The band gaps in the following table were computed in VASP 6.6.1 with LDA, for 7 crystals of space group C2/m. The crystal structures were relaxed beforehand with a different method, PBE+D3(BJ). The mean atomic mass in the table is not a result of the calculations. It follows directly from the formula.

| crystal | band gap (eV) | mean atomic mass (u) |
|---|---|---|
| GeSnSe4 | 0.0 | 84.5 |
| HfPt3Se8 | 0.0 | 116.3 |
| GaCuCl4 | 0.6 | 45.8 |
| WTeSe | 0.7 | 130.1 |
| WMoS4 | 0.8 | 68.0 |
| WSeS | 0.8 | 98.3 |
| CaCdI4 | 2.1 | 110.0 |

Knowing the band gap of one of these crystals doesn't tell you much about its mean atomic mass. For the 4 crystals that contain selenium, the average band gap is 0.4 eV. For all the others it is 1.2 eV.